What follows is a table of 12 crystals that contain tin. The volume per atom and density in it were calculated at the PET-OMAD-S level with UPET.

```
crystal               volume per atom (Å³)  density (g/cm³)
Na4SnS4 (P-42_1c)                    23.46             2.67
Li5Sn2 (R-3m)                        17.50             3.69
Na2CaSnO4 (C2/m)                     12.75             4.37
Ge3SnS4 (Cm)                         20.67             4.67
Si5Sn2Pb (Cmm2)                      25.40             4.78
HfSnS4 (I2_12_12_1)                  23.97             4.91
Mg2Sn2TeSe2S (Pmmm)                  24.07             5.21
Ge3Sn3TeSe3S2 (Amm2)                 24.07             5.76
SiGe2Sn4Pb (Pm)                      30.25             5.87
Ge4SnTe4Se (Cm)                      26.24             6.32
SiSn3Pb6 (R3m)                       36.86             7.33
Pd2PtSnTe4 (Pm)                      23.49             9.16
```

Looking down the columns, crystals with a larger volume per atom usually also show a higher density. Si5Sn2Pb and Pd2PtSnTe4 go against the trend. The volume per atom is larger for Si5Sn2Pb (25.40 Å³ versus 23.49 Å³), but the density of Si5Sn2Pb (4.78 g/cm³) is lower than that of Pd2PtSnTe4 (9.16 g/cm³). For reference, the density follows directly from two numbers: the mean atomic mass and the volume per atom. Divide the first (in u) by the second (in Å³) and multiply by 1.6605, and you have g/cm³.